Listed below are 10 crystals of two elements with their band gaps, as obtained from B3LYP calculations in VASP 6.6.1. All structures had been relaxed with r2SCAN+D3(BJ) before these calculations. The mean atomic mass derives from the composition alone and was not part of the calculations.

| crystal | mean atomic mass (u) | band gap (eV) |
|---|---|---|
| CCl4 (C2/c) | 30.8 | 6.21 |
| CI4 (C2/c) | 103.9 | 2.33 |
| CF4 (C2/c) | 17.6 | 12.04 |
| SiF4 (C2/c) | 20.8 | 10.48 |
| CBr4 (C2/c) | 66.3 | 4.33 |
| SnF4 (C2/c) | 38.9 | 5.07 |
| RuS2 (Pa-3) | 55.1 | 2.20 |
| GeF4 (C2/c) | 29.7 | 8.21 |
| RuS2 (Pnnm) | 55.1 | 2.18 |
| Te2C (Pa-3) | 89.1 | 2.26 |

The table shows a tendency for the mean atomic mass to be lower in crystals whose band gap is larger. An exception is CI4: its band gap is larger than that of RuS2 (Pnnm) (2.33 eV against 2.18 eV), but its mean atomic mass is higher (103.9 u against 55.1 u). The largest band gap in the table belongs to CF4 (12.04 eV), the smallest band gap to RuS2 (Pnnm) (2.18 eV).